Point defects in crystals that contain antimony: defect formation energy, maximum shift of a host atom and outward shift of the neighbours

Below are 8 point defects in crystals that contain antimony. For each, defect formation energy, maximum shift of a host atom and outward shift of the neighbours were computed with PBE+D3(BJ) in VASP.

```
crystal,crystal structure,defect,defect formation energy (eV),max. shift of a host atom (Å),mean outward shift of neighbours (Å)
Sb6Te8Se,Cm,"Se-on-Te antisite (site 4 of 5), cell of 30 atoms",-0.126,0.06,0.0
SnBi2Sb2Te7,P-3m1,"Sn-on-Bi antisite, cell of 36 atoms",0.095,0.05,0.0
BiSbTe2Se,Cm,"Sb vacancy (next to 4 Se and 2 Te), cell of 29 atoms",1.786,0.89,0.2
Bi3SbTe4Se2,R3m,"Se vacancy (site 1 of 2), cell of 29 atoms",1.672,0.15,-0.1
InSb3Te3Se3,P1,"Se-on-Sb antisite (site 3 of 3), cell of 30 atoms",1.087,0.27,0.1
Sb2Te2S,P1,"Te-on-Sb antisite (site 3 of 6), cell of 30 atoms",0.954,0.18,0.0
Hg2Sb2Te5,P-3m1,"Hg-on-Te antisite (next to 6 Hg), cell of 36 atoms",0.266,0.09,0.1
InSb3Se6,R3m,"Se vacancy (site 5 of 6), cell of 29 atoms",1.609,0.16,-0.2
```

- Crystals with a higher defect formation energy tend to have a larger maximum shift of a host atom.
- Compare the Se vacancy in Bi3SbTe4Se2 with the Se-on-Sb antisite in InSb3Te3Se3. The defect formation energy is 1.672 eV for the Se vacancy in Bi3SbTe4Se2 and 1.087 eV for the Se-on-Sb antisite in InSb3Te3Se3. The maximum shift of a host atom is 0.15 Å and 0.27 Å. So the Se vacancy in Bi3SbTe4Se2 has the higher defect formation energy and yet the smaller maximum shift of a host atom.
- Of the crystals, 5 contain selenium. Their mean defect formation energy is 1.206 eV, against 0.438 eV for the others.
- The defect formation energy of the Sb vacancy in BiSbTe2Se is the highest here, at 1.786 eV. That of the Se-on-Te antisite in Sb6Te8Se is the lowest, at −0.126 eV.

The defects are neutral. Their energies are for atoms exchanged with the pure elements.